**The minimum direct gaps of crystals that contain selenium**

In this table you will find 20 crystals that contain selenium. I computed their minimum direct gaps with r2SCAN+D3(BJ), running GPAW. These values rest on structures that had already been relaxed, using PBE+D3(BJ) rather than the present method. The mean atomic mass in the table is not a result of the calculations. It follows directly from the formula.

| crystal | structure | mean atomic mass (u) | minimum direct gap (eV) |
|---|---|---|---|
| InBiTeSe2 | R3m | 122 | 0.665 |
| HgSnSe2 | Cm | 119 | 0.644 |
| Ga2Tl2Se3S | P3m1 | 102 | 0.202 |
| GaInTeSe | P-6m2 | 98 | 0.660 |
| In8Se7S | P3m1 | 94 | 0.684 |
| In4Se3S | Pm | 91 | 0.784 |
| GeSn2Se6 | C2/m | 87 | 0.451 |
| GaInSe2 | Cm | 86 | 0.910 |
| MgIn2Se4 | spinel | 81 | 1.508 |
| As2Se3 | C2/m | 77 | 0.807 |
| Ga7InSe8 | P3m1 | 77 | 1.083 |
| ZnSe2 | Pa-3 | 74 | 1.166 |
| GaSe | P6_3mc | 74 | 1.319 |
| Sn2SeS3 | P3m1 | 69 | 1.353 |
| Ga2In2SeS3 | P3m1 | 68 | 1.273 |
| CaSe2 | I4/mmm | 66 | 0.651 |
| Mg2SiSe6S | R3 | 58 | 1.109 |
| Ga4SeS3 | P3m1 | 57 | 1.886 |
| SeS | P1 | 56 | 1.454 |
| Al8Se7S | P3m1 | 50 | 2.716 |

Where the mean atomic mass is higher, the minimum direct gap is mostly smaller. I would point to MgIn2Se4 and CaSe2 as a case that goes against this. Although MgIn2Se4 has the higher mean atomic mass (81 u, compared with 66 u), its minimum direct gap (1.508 eV) is larger than that of CaSe2 (0.651 eV). I find the largest minimum direct gap for Al8Se7S, at 2.716 eV, and the smallest for Ga2Tl2Se3S, at 0.202 eV.

I should add that calculations of this kind cannot show whether every crystal here can be made. Some exist only on paper.